### Density, band gap and volume per atom of crystals of space group R-3 that contain antimony

The table lists the density, band gap and volume per atom of 6 crystals of space group R-3 that contain antimony, calculated with r2SCAN in VASP 6.6.1.

```
crystal  density (g/cm³)  band gap (eV)  volume per atom (Å³)
BaSbO3             6.705          0.931                 15.21
Sb                 6.331          0.000                 31.94
Li3SbS3            2.708          2.306                 20.92
NaSbO3             4.960          3.562                 12.91
KSbO3              4.506          3.540                 15.39
LiSbO3             5.217          3.756                 11.25
```

Of all crystals in the table, Sb has the largest volume per atom, at 31.94 Å³. LiSbO3 has the smallest, at 11.25 Å³. A larger band gap usually goes together with a smaller volume per atom in this table. One exception is Li3SbS3. Its band gap is larger than that of BaSbO3 (2.306 eV against 0.931 eV), but its volume per atom, 20.92 Å³, is larger than that of BaSbO3, 15.21 Å³. The volume per atom increases steadily along LiSbO3 11.25 Å³, NaSbO3 12.91 Å³, KSbO3 15.39 Å³, in which a single element is replaced by the heavier members of its group.